Crystals of the CsCl type that contain cobalt compared by lattice parameter a, density and maximum zone-centre phonon frequency without LO shift

The table lists the lattice parameter a, density and maximum zone-centre phonon frequency without LO shift of 8 crystals of the CsCl type that contain cobalt, calculated with PBE in GPAW.

| crystal | a (Å) | density (g/cm³) | max. phonon at Γ, no LO shift (cm⁻¹) |
|---|---|---|---|
| BeCo | 2.600 | 6.42 | 523 |
| AlCo | 2.857 | 6.12 | 328 |
| FeCo | 2.850 | 8.23 | 248 |
| TiCo | 2.985 | 6.67 | 231 |
| CoRu | 2.928 | 10.58 | 209 |
| CoPt | 3.017 | 15.36 | 196 |
| HfCo | 3.172 | 12.35 | 173 |
| CoGe | 2.932 | 8.67 | 169 |

Where the density is higher, the maximum zone-centre phonon frequency without LO shift is mostly lower. Compare CoPt with CoGe: the density is 15.36 g/cm³ and 8.67 g/cm³ respectively, so CoPt has the higher density, yet its maximum zone-centre phonon frequency without LO shift is higher (196 cm⁻¹ against 169 cm⁻¹). The highest maximum zone-centre phonon frequency without LO shift belongs to BeCo (523 cm⁻¹) and the lowest to CoGe (169 cm⁻¹).